## Arsenic vacancies: outward shift of the neighbours and maximum shift of a host atom

Calculated values of the outward shift of the neighbours and maximum shift of a host atom are reported here for 10 arsenic vacancies. All calculations used SevenNet-l3i5 as implemented in SevenNet.

```
crystal	crystal structure	defect	mean outward shift of neighbours (Å)	max. shift of a host atom (Å)
Al2GaSbAs2	P3m1	As vacancy (next to 1 Al and 3 Ga), cell of 23 atoms	-0.490	1.462
In3As2P	P3m1	As vacancy (site 2 of 2), cell of 23 atoms	-0.436	1.174
AlIn4As5	R3m	As vacancy (site 1 of 5), cell of 29 atoms	-0.431	1.104
Al3InAs3P	Amm2	As vacancy (next to 3 Al and 1 In), cell of 31 atoms	-0.302	1.044
MoAs	P6_3/mmc	As vacancy, cell of 31 atoms	-0.279	0.450
Ga6SbAs5	Cm	As vacancy (site 5 of 5), cell of 23 atoms	-0.180	0.632
Al2AsP	P3m1	As vacancy (site 2 of 2), cell of 31 atoms	-0.032	0.234
Ga3AlAs4	P3m1	As vacancy (site 4 of 4), cell of 31 atoms	0.039	0.058
GaAs	wurtzite	As vacancy, cell of 35 atoms	0.048	0.086
LaOs4As12	Im-3	As vacancy, cell of 33 atoms	0.063	0.231
```

The table shows outward shift of the neighbours and maximum shift of a host atom moving in opposite directions: where the outward shift of the neighbours is larger, the maximum shift of a host atom is mostly smaller. The tendency does not hold for the As vacancy in LaOs4As12 and the As vacancy in Ga3AlAs4. Although the As vacancy in LaOs4As12 has a larger outward shift of the neighbours (0.063 Å, against 0.039 Å for the As vacancy in Ga3AlAs4), its maximum shift of a host atom of 0.231 Å is larger than the 0.058 Å of the As vacancy in Ga3AlAs4. Of all entries, the maximum shift of a host atom is largest for the As vacancy in Al2GaSbAs2, at 1.462 Å, and smallest for the As vacancy in Ga3AlAs4, at 0.058 Å. Separating the table into the 3 crystals that contain indium and the rest gives mean values of maximum shift of a host atom of 1.107 Å and 0.450 Å, respectively.